The table lists the lattice parameter a and density of 13 crystals of space group P-42m, calculated with MACE-MPA-0+D3(BJ) in MACE. Unlike the other columns, the mean atomic mass was derived from the formula.

```
crystal      a (Å)  density (g/cm³)  mean atomic mass (u)
Al2GaInSb4  6.2434             4.98                 90.69
ScAlGa2N4   4.5936             4.70                 33.43
In4SbAsP2   6.1220             5.20                 89.74
Al2GaInP4   5.5843             3.48                 45.30
MgZn2SnO4   4.8229             5.13                 42.22
ZrHf2TiO8   5.0627             7.95                 52.01
AlGa6InN8   4.5525             5.94                 42.01
Al4SbAsP2   5.6439             3.37                 45.82
Al2GaInN4   4.5468             5.17                 36.82
ScAlIn2N4   4.8056             5.37                 44.70
Ga4SbAsP2   5.6433             4.90                 67.19
ScAlB2N4    4.0433             3.54                 18.70
Mg3AsP      6.0281             2.70                 35.76
```

With some exceptions, the crystals with a higher mean atomic mass are also those with a larger lattice parameter a. Although the mean atomic mass of ZrHf2TiO8 (52.01 u) is higher than that of Mg3AsP (35.76 u), the lattice parameter a of ZrHf2TiO8 (5.0627 Å) is smaller than that of Mg3AsP (6.0281 Å). Al2GaInN4 and ScAlGa2N4 also depart from the trend. Al2GaInN4 has the higher mean atomic mass (36.82 u against 33.43 u) but the smaller lattice parameter a (4.5468 Å against 4.5936 Å). Descending the group in the series Al4SbAsP2 5.6439 Å, Ga4SbAsP2 5.6433 Å, In4SbAsP2 6.1220 Å does not change the lattice parameter a in a consistent direction. Grouping the table by whether the crystals contain nitrogen gives a mean lattice parameter a of 4.5084 Å for those 5 crystals and 5.6438 Å for the others.